Estimated Vickers hardness, transverse speed of sound and band gap of crystals that contain indium

For each of 7 crystals that contain indium, the estimated Vickers hardness, transverse speed of sound and band gap were calculated with PBE, using the unnamed code, and are entered in the table.

```
crystal	structure	estimated Vickers hardness (GPa)	transverse speed of sound (km/s)	band gap (eV)
Ga3InN4	P-43m	12.8	3.7	0.84
GaInN2	Cm	10.9	3.4	0.36
AlIn3As2P2	R3m	4.7	2.6	0.28
GaInSbAs	I2_12_12_1	4.0	2.2	0.00
Al2GaInSb4	P-4m2	4.0	2.3	0.29
InBSb2	P-4m2	3.9	2.1	0.00
AlGaIn2Sb4	Cm	3.5	2.1	0.00
```

On the whole, crystals with a higher transverse speed of sound also have a larger band gap, though not without exception. Against the trend, AlIn3As2P2 has a band gap of 0.28 eV, smaller than the 0.29 eV of Al2GaInSb4, even though its transverse speed of sound of 2.6 km/s is higher than the 2.3 km/s of Al2GaInSb4. For the 4 entries that contain antimony, the mean band gap comes to 0.07 eV, against 0.49 eV for the others.